# The effective electron mass and longitudinal speed of sound of crystals that contain lithium from calculation

The table lists the calculated effective electron mass and longitudinal speed of sound of 9 crystals that contain lithium, obtained with PBEsol in the unnamed plane-wave code.

| crystal | electron mass (mₑ) | longitudinal speed of sound (km/s) |
|---|---|---|
| Li2Al2Te3Se (C2) | 0.359 | 3.5 |
| LiTaTeO6 (Imma) | 0.628 | 6.7 |
| NaLiAl2Se4 (C222_1) | 0.252 | 3.4 |
| NaLiGa2Se4 (C222_1) | 0.245 | 3.1 |
| LiInSeS (I2_12_12_1) | 0.239 | 3.7 |
| Li2PbO2 (P2_12_12_1) | 0.470 | 3.3 |
| Li6AsPO8 (Pm) | 0.722 | 6.6 |
| SrLi2CdSb2 (Pmc2_1) | 0.110 | 3.1 |
| LiBiPCl (Pmn2_1) | 0.137 | 3.3 |

In the table, the largest effective electron mass belongs to Li6AsPO8 (0.722 mₑ) and the smallest effective electron mass to SrLi2CdSb2 (0.110 mₑ). A larger effective electron mass mostly goes with a higher longitudinal speed of sound.

One exception is Li2PbO2, whose effective electron mass (0.470 mₑ) is larger than that of LiInSeS (0.239 mₑ) while its longitudinal speed of sound (3.3 km/s) is lower than that of LiInSeS (3.7 km/s). The same holds for NaLiGa2Se4 and LiBiPCl: although the effective electron mass of NaLiGa2Se4 (0.245 mₑ) is larger than that of LiBiPCl (0.137 mₑ), the longitudinal speed of sound of NaLiGa2Se4 (3.1 km/s) is lower than that of LiBiPCl (3.3 km/s).